## Reading a table of crystals that contain silicon: band gaps

Consider the following 8 crystals that contain silicon. Their band gaps were calculated using Quantum ESPRESSO at the RPBE level, and the results are given in the table. Before these calculations were made, each structure was relaxed using PBEsol. We should add that the mean atomic mass comes from the formula of each crystal rather than from the calculations.

```
crystal      structure  band gap (eV)  mean atomic mass (u)
Si3Ge3N8           P-6          3.387                    30
HfTi2SiO8         C222          2.255                    36
Si4Ge              R3m          0.604                    37
Hf2TiSiO8        I-4m2          3.892                    47
Fe6SiGe2Sn3       P3m1          0.000                    72
NbW2Si5Ge         I4mm          0.000                    75
YTaSi2          Pmc2_1          0.000                    82
Ga4SiPb            R3m          0.000                    86
```

Crystals with a larger band gap tend, on the whole, to have a lower mean atomic mass. This does not hold for every pair. Although the band gap of Hf2TiSiO8 (3.892 eV) is larger than that of HfTi2SiO8 (2.255 eV), the mean atomic mass of Hf2TiSiO8 is higher: 47 u against 36 u.

Whether all of these crystals can actually be made is not something these calculations reveal, and some have so far existed only on paper.